# Computed ionisation energy, surface energy, mean nearest-neighbour distance and band gap for films that contain indium

This brief records the ionisation energy, surface energy, mean nearest-neighbour distance and band gap calculated for 10 films that contain indium. All values came from PBE calculations run in VASP.

```
crystal	crystal structure	film	ionisation energy (eV)	surface energy (J/m²)	mean nearest-neighbour distance (Å)	band gap (eV)
LuInO3(100)	C2/m	5.8 Å	6.1	0.85	2.15	2.23
AlInP2(11-20)	R3m	4.0 Å	5.7	0.54	2.37	2.08
InAuTe2(11-20)	P3m1	4.6 Å	5.4	0.09	2.70	1.60
InBP2(11-20)	P3m1	3.7 Å	5.3	0.04	2.04	0.90
AlIn2N3(100)	Cmc2_1	10.3 Å	5.2	1.42	1.98	0.78
Al4InSb5(100)	Imm2	6.7 Å	4.9	0.53	2.71	0.17
AlGaIn2Sb4(010)	Cm	9.1 Å	4.6	0.40	2.73	0.78
InCuO2(11-20)	R-3m	10.1 Å	4.6	0.82	1.93	0.20
GaIn3Sb4(010)	Cm	6.9 Å	4.6	0.38	2.78	0.26
InSb(10-10)	wurtzite	16.2 Å	4.5	0.31	2.85	0.29
```

The ionisation energy mostly rose with the band gap across the table. InSb(10-10) and Al4InSb5(100) went against this tendency. InSb(10-10) had the larger band gap (0.29 eV against 0.17 eV), yet its ionisation energy (4.5 eV) was lower than that of Al4InSb5(100) (4.9 eV).